Listed here are 10 sheets that contain molybdenum together with their layer spacing and energy above the bulk. All values were obtained from rev-vdW-DF2 calculations carried out in VASP.

\begin{tabular}{lrrr}
\hline
crystal & form & layer spacing (Å) & energy above the bulk (J/m²) \\
\hline
TaMoO4 & 2 layers & 4.95 & 0.31 \\
TaMoS4 & 2 layers & 6.08 & 0.43 \\
W3MoSeS7 & 2 layers & 6.26 & 0.38 \\
Mo2SeS3 & 3 layers & 6.30 & 0.37 \\
WMoSeS3 & 2 layers & 6.30 & 0.38 \\
TaMoSe4 & 2 layers & 6.37 & 0.43 \\
WMoSe2S2 & 2 layers & 6.38 & 0.41 \\
MoSe2 & 2 layers & 6.50 & 0.37 \\
WMoTe3S & 2 layers & 7.00 & 0.37 \\
MoTe2 & 3 layers & 7.04 & 0.37 \\
\hline
\end{tabular}

Values of the layer spacing extend from 7.04 Å in the case of MoTe2 to 4.95 Å in the case of TaMoO4. Within this set, the energy above the bulk does not follow the layer spacing in any recognizable way. Taken as a group, the 3 crystals that contain tantalum average 5.80 Å in layer spacing. The others average 6.54 Å.